Using VASP 6.6.1 with r2SCAN, the band gaps on the k-point mesh were calculated for 15 crystals of space group R-3m that contain fluorine. The table below shows what came out. These calculations did not relax the structures themselves. The structures had already been relaxed with PBE+U. A gap below 0.1 eV counts as zero. The mean atomic mass is given for reference. It follows from the formula and is not something the calculations produce.

```
crystal,gap on the k-point mesh (eV),mean atomic mass (u)
K2BaCo2F8,2.5,37.34
Cs2CrNi3F12,0.0,40.10
K4CdFe3F12,0.0,33.22
CoAg5F8,0.0,53.59
Rb4CaNi3F12,3.3,39.30
Na5CoF8,1.0,23.28
Rb4CoNi3F12,2.0,40.24
Cs2NaCrF6,3.3,45.48
Rb2Mn3AgF12,0.1,37.31
Cs2Co3CuF12,0.1,40.79
Cs4Mg3MnF12,4.7,44.37
Nb4Fe3O12F2,1.0,36.63
Rb2LiVF6,1.1,34.28
Cs2KVF6,1.1,46.98
Cs2HfCo3F12,1.7,47.17
```

Sorting the crystals by band gap on the k-point mesh does not bring any order into the mean atomic mass. In this table, the two properties are not clearly related.